Properties of crystals of space group R-3c that contain oxygen: volume per atom, formation energy and density

This table gives calculated volume per atom, formation energy and density for 12 crystals of space group R-3c that contain oxygen. The calculations used SevenNet-l3i5 and were run in SevenNet. No calculation is involved in the mean atomic mass, which is obtained from the formula of each crystal.

| crystal | volume per atom (Å³) | formation energy (eV/atom) | mean atomic mass (u) | density (g/cm³) |
|---|---|---|---|---|
| AgSbO3 | 12.4 | -0.89 | 55.53 | 7.447 |
| Zn3AgSbO6 | 13.0 | -1.06 | 47.43 | 6.079 |
| CdCO3 | 12.1 | -1.37 | 34.48 | 4.749 |
| AlBiO3 | 11.0 | -2.07 | 56.79 | 8.556 |
| Sr4PtO6 | 15.3 | -2.24 | 58.32 | 6.317 |
| LuInO3 | 14.1 | -2.48 | 67.56 | 7.981 |
| Ba4ZrO6 | 19.1 | -2.80 | 66.96 | 5.813 |
| Sr4ZrO6 | 16.3 | -2.90 | 48.88 | 4.985 |
| Ti2O3 | 10.6 | -2.91 | 28.75 | 4.524 |
| Ca4ZrO6 | 14.2 | -2.97 | 31.59 | 3.691 |
| ScTiO3 | 11.1 | -3.05 | 28.16 | 4.214 |
| Y2O3 | 15.0 | -3.51 | 45.16 | 5.012 |

Of the crystals listed, AlBiO3 has the highest density, at 8.556 g/cm³, and Ca4ZrO6 has the lowest, at 3.691 g/cm³. There is a general tendency for the mean atomic mass to be higher when the density is higher.

Compared with Ba4ZrO6, AgSbO3 has a higher density (7.447 g/cm³ versus 5.813 g/cm³) but a lower mean atomic mass (55.53 u versus 66.96 u), contrary to the general pattern. Despite heavier atoms, Ba4ZrO6 is less dense than AgSbO3. Its volume per atom of 19.1 Å³, compared with 12.4 Å³ for AgSbO3, accounts for this, since density is mean atomic mass over volume per atom. For the series Ca4ZrO6 3.691 g/cm³, Sr4ZrO6 4.985 g/cm³, Ba4ZrO6 5.813 g/cm³, whose members differ only in one element taken from successive periods of the same group, the density increases at every step.